**Mean nearest-neighbour distance and formation energy of crystals that contain molybdenum**

For 17 crystals that contain molybdenum, the mean nearest-neighbour distance and formation energy were computed at the r2SCAN+rVV10 level in VASP and are listed here. The mean atomic mass needed no calculation beyond the formula.

| crystal | structure | mean nearest-neighbour distance (Å) | formation energy (eV/atom) | mean atomic mass (u) |
|---|---|---|---|---|
| NbMo2Si6 | C222 | 2.542 | -0.482 | 50.4 |
| NbMoN2 | Pmm2 | 2.203 | -0.934 | 54.2 |
| NbWMoS6 | Cm | 2.413 | -1.082 | 62.8 |
| MoSnSeS3 | Pm | 2.468 | -0.428 | 65.0 |
| PtMoS4 | C2/m | 2.406 | -0.486 | 69.9 |
| Ti2MoSe6 | C2/m | 2.533 | -1.013 | 73.9 |
| RuMoSi | half-Heusler | 2.501 | -0.267 | 75.0 |
| TaW2MoS8 | Pmm2 | 2.417 | -1.060 | 75.1 |
| TiMoTe2S2 | P-6m2 | 2.595 | -0.726 | 77.2 |
| WMo3N2 | C2/m | 2.111 | -0.344 | 83.3 |
| WMoTe2S2 | P-6m2 | 2.575 | -0.483 | 99.9 |
| MoTeSe | P-6m2 | 2.630 | -0.495 | 100.8 |
| PtMoSe4 | P2/m | 2.531 | -0.326 | 101.2 |
| PdMoTe4 | P2/m | 2.703 | -0.138 | 118.8 |
| Pt2MoTe3Se3 | P3m1 | 2.603 | -0.319 | 122.9 |
| TaNbMo | P3m1 | 2.761 | -0.086 | 123.3 |
| W3MoTe8 | P-6m2 | 2.726 | -0.136 | 139.0 |

TaNbMo came out with the highest formation energy, -0.086 eV/atom, while NbWMoS6 had the lowest formation energy, -1.082 eV/atom. Crystals with a higher mean atomic mass mostly had a higher formation energy as well, though not in every case. Comparing TaW2MoS8 with NbMo2Si6 gave an exception. TaW2MoS8 had a higher mean atomic mass, 75.1 u against 50.4 u, and still a formation energy that was lower, -1.060 eV/atom against -0.482 eV/atom.